Results for nitrogen interstitials: defect formation energy and maximum shift of a host atom

For 14 nitrogen interstitials, the defect formation energy and maximum shift of a host atom come from calculations with SevenNet-0 in SevenNet. The table collects them.

```
crystal     crystal structure                                                                      defect  defect formation energy (eV)  max. shift of a host atom (Å)
Co                        fcc                                            N interstitial, cell of 28 atoms                           0.9                           0.07
Ti2N                 P4_2/mnm                                            N interstitial, cell of 25 atoms                           2.4                           0.08
Al2Cu                   P-3m1                                            N interstitial, cell of 28 atoms                          -0.7                           0.09
TaNbP4                     Cm                                            N interstitial, cell of 37 atoms                           1.4                           0.14
Al8CoCuRu2             P4/mmm                                            N interstitial, cell of 25 atoms                          -0.4                           0.15
HfTiMo2Si4                 Pm                                            N interstitial, cell of 33 atoms                           0.1                           0.18
Zr3HfCN3                 Amm2                                            N interstitial, cell of 33 atoms                           1.2                           0.37
Nb15In                  Pm-3m                                            N interstitial, cell of 33 atoms                          -2.0                           0.41
LiBC5                    Amm2                                            N interstitial, cell of 29 atoms                           1.7                           0.51
MgHf2IN3               P4/mmm                                            N interstitial, cell of 29 atoms                           1.4                           0.57
ZrTi2N3                 P-3m1                                            N interstitial, cell of 25 atoms                           2.5                           0.63
CsO2                   I4/mmm                                            N interstitial, cell of 25 atoms                          -0.8                           0.81
Al2PN                     R3m  N interstitial, −1.5% biaxial strain in the (0001) plane, cell of 29 atoms                           0.2                           0.86
IrO2                 P4_2/mnm                                            N interstitial, cell of 25 atoms                           3.4                           1.11
```

No clear link between the defect formation energy and the maximum shift of a host atom appears in these results. The largest maximum shift of a host atom belongs to the N interstitial in IrO2, at 1.11 Å. The smallest belongs to the N interstitial in Co, at 0.07 Å.

The defect energies are for neutral defects. Atoms are exchanged with the pure elements.